### Crystals of two elements: density, minimum optical phonon frequency and maximum zone-centre phonon frequency without LO shift

Using PBE in SIESTA, we calculated the density, minimum optical phonon frequency and maximum zone-centre phonon frequency without LO shift of 9 crystals of two elements, and the results are listed below.

\begin{tabular}{lrrr}
\hline
crystal & density (g/cm³) & min. optical phonon at Γ (cm⁻¹) & max. phonon at Γ, no LO shift (cm⁻¹) \\
\hline
SrC2 (I4/mmm) & 3.17 & 184 & 1841.8 \\
ScAl2 (cubic Laves) & 3.00 & 159 & 473.4 \\
NbP (I4\_1md) & 6.40 & 177 & 384.1 \\
SiGe3 (P6\_3mc) & 4.36 & 38 & 382.4 \\
OsAs2 (Pnnm) & 10.58 & 120 & 303.7 \\
Cu3Ru (Fm-3m) & 9.54 & 167 & 224.0 \\
ScPt3 (Cu3Au type) & 16.31 & 112 & 215.4 \\
Ag3Pt (Cu3Au type) & 12.49 & 106 & 173.8 \\
PtSn2 (fluorite) & 10.03 & 121 & 131.5 \\
\hline
\end{tabular}

Crystals with a higher maximum zone-centre phonon frequency without LO shift tend to have a lower density, though there are exceptions. Exceptions exist. Take ScPt3: its maximum zone-centre phonon frequency without LO shift, 215.4 cm⁻¹, is higher than that of PtSn2, 131.5 cm⁻¹. Yet its density, 16.31 g/cm³, is higher than that of PtSn2, 10.03 g/cm³. For density, the extremes are ScPt3 (16.31 g/cm³), with the highest value, and ScAl2 (3.00 g/cm³), with the lowest value.

With PBE, expect volumes a bit above the measured values and densities a bit below.